**Table of lattice parameter a, density of states near the Fermi level and density for crystals of space group I-4m2 that contain nickel**

Listed here are 8 crystals of space group I-4m2 that contain nickel with their lattice parameter a, density of states near the Fermi level and density, calculated at the PBE level using SIESTA. The mean atomic mass is fixed by the formula of each crystal and is therefore not a calculated result.

| crystal | a (Å) | DOS within 0.2 eV of the Fermi level (states/eV per atom) | density (g/cm³) | mean atomic mass (u) |
|---|---|---|---|---|
| NaFeNiAs2 | 3.79 | 0.5 | 5.416 | 57.5 |
| RbFeNiAs2 | 3.83 | 0.5 | 5.529 | 70.0 |
| NbAl2Ni | 3.81 | 0.9 | 5.745 | 51.4 |
| CsFeNiAs2 | 3.84 | 0.5 | 5.945 | 79.5 |
| ZrNiMoSi2 | 3.82 | 0.8 | 6.468 | 60.4 |
| TaAl2Ni | 3.81 | 0.8 | 8.233 | 73.4 |
| ZrNiPtSi2 | 3.87 | 0.7 | 8.782 | 80.2 |
| AlNiAu | 4.47 | 0.6 | 9.046 | 94.2 |

- A higher mean atomic mass usually goes together with a larger lattice parameter a in this table.
- Compared with ZrNiMoSi2, TaAl2Ni has a higher mean atomic mass, 73.4 u against 60.4 u. Its lattice parameter a, however, is smaller: 3.81 Å for TaAl2Ni and 3.82 Å for ZrNiMoSi2.
- Of the crystals in the table, AlNiAu has the largest lattice parameter a (4.47 Å) and NaFeNiAs2 the smallest (3.79 Å).
- Crystals that contain aluminium, of which there are 3, average 4.03 Å in lattice parameter a, while the others average 3.83 Å.